Values of change in volume per atom, distance to the site's neighbours and density of states near the Fermi level for 9 gallium-doped crystals are given below. They were calculated with VASP 6.6.1 at the PBEsol level.

| crystal | crystal structure | defect | change in volume (%) | mean distance to neighbours (Å) | DOS within 0.4 eV of the Fermi level (states/eV per atom) |
|---|---|---|---|---|---|
| AuSb2 | Pa-3 | Ga-doped, cell of 24 atoms | 0.39 | 2.7944 | 0.4 |
| Al5CoW2 | P4/mmm | Ga-doped, cell of 32 atoms | 0.07 | 2.7776 | 0.5 |
| LaScAl4 | Pmma | Ga-doped, cell of 24 atoms | -0.36 | 2.7153 | 0.6 |
| Al3Co | Cu3Au type | Ga-doped, cell of 32 atoms | -0.05 | 2.6645 | 0.4 |
| AlNi | CsCl type | Ga-doped, cell of 32 atoms | 0.07 | 2.4812 | 0.4 |
| Al3InNi4 | Im-3m | Ga-doped, cell of 32 atoms | -1.73 | 2.4474 | 0.5 |
| Si4Ge3Sn2C3 | Pmm2 | Ga-doped, cell of 24 atoms | 0.18 | 2.3570 | 0.1 |
| MoSiC2 | P3m1 | Ga-doped, cell of 48 atoms | 0.77 | 2.0213 | 0.4 |
| Ba2LaTaCu2O8 | P4/mmm | Ga-doped, cell of 28 atoms | 0.81 | 1.9512 | 0.1 |

Ga-doped Ba2LaTaCu2O8 has the largest change in volume per atom in the table, at 0.81 %. Ga-doped Al3InNi4 has the smallest, at -1.73 %. In most cases, the crystal with the higher density of states near the Fermi level has the smaller change in volume per atom. Compare Ga-doped MoSiC2 with Ga-doped Si4Ge3Sn2C3. The density of states near the Fermi level is 0.4 states/eV per atom for Ga-doped MoSiC2 and 0.1 states/eV per atom for Ga-doped Si4Ge3Sn2C3. The change in volume per atom is 0.77 % for Ga-doped MoSiC2 and 0.18 % for Ga-doped Si4Ge3Sn2C3, so Ga-doped MoSiC2 has the larger change in volume per atom despite its higher density of states near the Fermi level. Mean change in volume per atom: -0.40 % for the 5 crystals that contain aluminium, 0.54 % for the rest.